Here we look at 7 crystals of space group P3m1. Their formation energy and density of states near the Fermi level were calculated with PBE, using Quantum ESPRESSO, and are collected in the table.

| crystal | formation energy (eV/atom) | DOS within 0.2 eV of the Fermi level (states/eV per atom) |
|---|---|---|
| Pt2RuMo3Si3 | -0.14 | 0.389 |
| NiPdRuSi6 | -0.29 | 0.265 |
| SiGeC | 0.44 | 0.209 |
| Pd2Ir2SiGe | -0.32 | 0.528 |
| TiZnSbN | -0.17 | 0.559 |
| LaTiO3 | -2.85 | 0.461 |
| SiGe2C | 0.53 | 0.147 |

If we order the crystals by density of states near the Fermi level, the formation energy mostly falls along the list. Not every pair follows this. Although TiZnSbN has a higher density of states near the Fermi level than LaTiO3 (0.559 states/eV per atom against 0.461 states/eV per atom), its formation energy is higher (-0.17 eV/atom against -2.85 eV/atom). In this set, no crystal has a density of states near the Fermi level above that of TiZnSbN (0.559 states/eV per atom), and none has one below that of SiGe2C (0.147 states/eV per atom).